### Elastic constant C33 and maximum zone-centre phonon frequency without LO shift of crystals that contain tin

The values in the following table are the elastic constant C33 and maximum zone-centre phonon frequency without LO shift of 10 crystals that contain tin. I obtained them from SevenNet-l3i5 calculations carried out in SevenNet. Whether all of these crystals can actually be made is not something such calculations reveal, and some exist only on paper.

```
crystal            C33 (GPa)  max. phonon at Γ, no LO shift (cm⁻¹)
Si4SnC5 (R3m)          416.2                                887.45
Ti4AlMo2Sn (R-3m)      221.4                                368.04
ZnCuSn2O6 (R3)         186.8                                555.52
Ni3PtSiSn (P3m1)       129.2                                374.19
NiAuSn2 (P3m1)         121.0                                232.45
SiGeSn2 (P-4m2)         80.5                                315.42
HgSnPb4S6 (P-3m1)       77.7                                246.86
Sn5Te2S3 (R-3m)         63.9                                209.01
Li4Cd2SnPb (R-3m)       51.4                                259.61
SnPb3 (R3m)             42.0                                131.06
```

No crystal here exceeds the maximum zone-centre phonon frequency without LO shift of Si4SnC5, which is 887.45 cm⁻¹, and none falls below that of SnPb3, which is 131.06 cm⁻¹. I see a general tendency for the elastic constant C33 to be higher in crystals whose maximum zone-centre phonon frequency without LO shift is higher. Li4Cd2SnPb has a higher maximum zone-centre phonon frequency without LO shift than NiAuSn2 (259.61 cm⁻¹ against 232.45 cm⁻¹), yet its elastic constant C33 is lower: 51.4 GPa against 121.0 GPa. Averaged over the 3 crystals that contain silicon, the maximum zone-centre phonon frequency without LO shift comes to 525.69 cm⁻¹, against 286.08 cm⁻¹ for the rest.